**Films that contain iron: computed maximum atomic spin moment and density of states near the Fermi level**

The table lists 6 films that contain iron. For each, it gives the maximum atomic spin moment and density of states near the Fermi level. The values were calculated with PBEsol in GPAW. The crystal structures had been relaxed with LDA before these calculations.

| crystal | crystal structure | film | max. spin moment of an atom (μB) | DOS within 0.2 eV of the Fermi level (states/eV per atom) |
|---|---|---|---|---|
| TiFe2Co3(110) | – | 12 Å, Ti at the surface | 2.582 | 0.917 |
| TiFeCoRe(110) | P4mm | 8.3 Å | 1.331 | 1.274 |
| AlFe2Co3(110) | – | 12 Å, Al at the surface | 2.595 | 0.685 |
| FeCoNi(100) | – | 12 Å, Co at the surface | 1.999 | 1.273 |
| MnFe2Si(110) | Heusler | 5.8 Å | 2.406 | 1.101 |
| Fe2CoNi2Pt(100) | – | 12 Å, Pt at the surface | 2.234 | 1.125 |

Sorted by density of states near the Fermi level, the crystals stood in exactly the reverse order of a sort by maximum atomic spin moment. There was no exception.